Calculated elastic constant C33, transverse speed of sound and elastic constant C12 of crystals that contain tantalum

This table covers 9 crystals that contain tantalum. Their elastic constant C33, transverse speed of sound and elastic constant C12 were calculated with MACE-MPA-0 using MACE.

| crystal | C33 (GPa) | transverse speed of sound (km/s) | C12 (GPa) |
|---|---|---|---|
| Li16Ta2As8O (R-3) | 76.7 | 2.5 | 22.3 |
| TaV6N7 (R-3) | 299.8 | 3.0 | 169.4 |
| TiTaCN (P4/mmm) | 622.2 | 4.2 | 250.1 |
| TaMoC2 (P-6m2) | 686.9 | 3.1 | 235.6 |
| Ta3SnSe6 (P6_3/mcm) | 80.7 | 2.0 | 40.5 |
| Ta2Ga (P6_3/mmc) | 373.6 | 2.2 | 204.6 |
| Ta2VSiC2 (I4mm) | 413.2 | 3.1 | 192.7 |
| Ta4PBr (P4mm) | 52.0 | 1.7 | 52.7 |
| LuTaN2 (P6_3/mmc) | 622.6 | 3.8 | 213.4 |

The elastic constant C33 and the transverse speed of sound mostly rise together in this table. TaMoC2 runs against this tendency: its elastic constant C33 of 686.9 GPa is higher than that of TiTaCN (622.2 GPa), yet its transverse speed of sound, 3.1 km/s, is lower than the 4.2 km/s of TiTaCN. TiTaCN shows the highest transverse speed of sound in the table (4.2 km/s), while Ta4PBr shows the lowest (1.7 km/s).

Whether each of these crystals can actually be made is not shown by such calculations. Some of them exist only on paper.